## Calculated change in volume per atom and distance to the site's neighbours for point defects in crystals that contain indium

Below, change in volume per atom and distance to the site's neighbours for 16 point defects in crystals that contain indium. All of it was calculated in the chgnet package at the CHGNet 0.3.0 level.

```
crystal        crystal structure                                            defect  change in volume (%)  mean distance to neighbours (Å)
AlInO3                       R3c                        Ge-doped, cell of 40 atoms                  0.21                             1.95
In2CS                       P3m1  12.5% Sn, +1% biaxial strain in the (0001) plane                 -0.43                             2.16
YSc2InN4                    P4mm  25% Zr, −0.75% biaxial strain in the (001) plane                  2.60                             2.27
TaInO4                      P2/c                                           3.12% P                  2.45                             2.49
AlIn3As4                   P-43m                        Si-doped, cell of 32 atoms                 -0.58                             2.51
AlGaInP3                  C222_1                        Sn-doped, cell of 24 atoms                  1.84                             2.56
In4Sb2AsP                     Cm     25% Si, +3% biaxial strain in the (001) plane                 -3.29                             2.57
Y3ScAl4In4N12               P3m1                         S-doped, cell of 24 atoms                  7.69                             2.57
ScInN2                      P3m1                        Pb-doped, cell of 36 atoms                  2.04                             2.57
MgIn2S4                   spinel                        As-doped, cell of 28 atoms                  0.94                             2.69
LuInPd                     P-62m                                          11.1% Sn                 -0.13                             2.78
In4As3P                     Amm2                                          6.25% Pb                  0.97                             2.81
In4SbAs3                   P-43m                        Sn-doped, cell of 32 atoms                 -0.16                             2.81
AlGa4InSb6                  P3m1                        Hg-doped, cell of 36 atoms                  0.68                             2.82
Li3In                      Fm-3m                        Mn-doped, cell of 32 atoms                 -2.20                             2.89
GaInCu2Te4                   I-4                        Pb-doped, cell of 32 atoms                  1.98                             3.07
```

Sorting by change in volume per atom does not put the distance to the site's neighbours in any recognisable order. The mean change in volume per atom is 4.11 % for the 3 crystals that contain nitrogen and 0.18 % for all the others. The change in volume per atom spans from In4Sb2AsP with 25% Si, at -3.29 %, to S-doped Y3ScAl4In4N12, at 7.69 %.